Comparing band gap, volume per atom and formation energy across crystals that contain selenium

In this section we compare 18 crystals that contain selenium. With LDA in GPAW 26.7.0, we calculate their band gap, volume per atom and formation energy, which the table lists. Unlike the other columns, the mean atomic mass is not a calculated result but follows from the formula.

```
crystal,mean atomic mass (u),band gap (eV),volume per atom (Å³),formation energy (eV/atom)
Zn3BeSeS3 (P3m1),47.54,2.4,18.02,-0.890
NaLiCu2Se2 (P4mm),52.49,0.4,16.49,-0.632
CrMoSe2C2 (P2/m),54.99,0.0,13.93,0.572
MgZnSe2 (P3m1),61.91,1.6,23.34,-0.933
MgZnSe2 (Pmc2_1),61.91,1.8,23.39,-0.940
GaCu2BSe4 (I-4),65.44,1.0,18.48,-0.289
MoTeSe2C2 (P2/m),67.59,0.0,20.17,0.851
Cd4SeS3 (P3m1),78.10,0.7,24.52,-0.649
AlInCdSe4 (I-4),81.44,1.3,25.35,-0.656
GeSb2Se4 (I-4m2),90.29,0.0,24.69,-0.168
AgSe (rock salt),93.42,0.0,19.09,-0.026
In4TeSe2S (P3m1),97.11,0.3,28.21,-0.444
Ge2SnTe2Se (P3m1),99.69,0.3,25.46,-0.201
ScBiTeSe2 (R3m),107.90,1.1,26.62,-0.888
TiHg2Se4 (I-4),109.28,0.5,25.36,-0.466
WSe2 (R3m),113.93,0.9,19.56,-0.610
Sn3PbTe2Se2 (I4/mmm),122.06,0.0,28.35,-0.343
Pb2TeSe (R-3m),155.24,0.3,29.73,-0.436
```

Crystals with a higher mean atomic mass tend to have a larger volume per atom as well. Compared with AlInCdSe4, WSe2 goes against the trend. It has a higher mean atomic mass, 113.93 u instead of 81.44 u, and still its volume per atom of 19.56 Å³ is smaller than the 25.35 Å³ of AlInCdSe4. Of all the crystals here, Pb2TeSe shows the largest volume per atom, at 29.73 Å³, while CrMoSe2C2 shows the smallest volume per atom, at 13.93 Å³.